### Computed outward shift of the neighbours and maximum shift of a host atom across titanium vacancies

We report the outward shift of the neighbours and maximum shift of a host atom of 8 titanium vacancies. The values were obtained from PET-OMAD-S calculations in UPET.

\begin{tabular}{lrrrr}
\hline
crystal & crystal structure & defect & mean outward shift of neighbours (Å) & max. shift of a host atom (Å) \\
\hline
ZrTiC2 & R-3m & Ti vacancy, cell of 27 atoms & 0.10 & 0.113 \\
TiTaCN & R3m & Ti vacancy, cell of 27 atoms & 0.05 & 0.113 \\
HfTiGa4 & I-4m2 & Ti vacancy, cell of 23 atoms & -0.05 & 0.113 \\
TiW & P2\_1/m & Ti vacancy, cell of 31 atoms & -0.03 & 0.200 \\
TiTaWN3 & P3m1 & Ti vacancy, cell of 23 atoms & 0.07 & 0.095 \\
Ti3WSi8 & Amm2 & Ti vacancy (site 2 of 2), cell of 35 atoms & -0.10 & 0.200 \\
TiN & I4/mmm & Ti vacancy, +0.75\% biaxial strain in the (001) plane, cell of 53 atoms & 0.05 & 0.078 \\
TiAl3 & I4/mmm & Ti vacancy, cell of 35 atoms & -0.02 & 0.152 \\
\hline
\end{tabular}

Averaged over the 3 crystals that contain nitrogen, the maximum shift of a host atom is 0.095 Å, against 0.156 Å for the rest. A larger outward shift of the neighbours generally goes with a smaller maximum shift of a host atom, although not in every case. The tendency does not hold for the Ti vacancy in ZrTiC2 and the Ti vacancy in TiN. Although the Ti vacancy in ZrTiC2 has a larger outward shift of the neighbours, 0.10 Å compared with 0.05 Å, its maximum shift of a host atom of 0.113 Å is larger than the 0.078 Å of the Ti vacancy in TiN.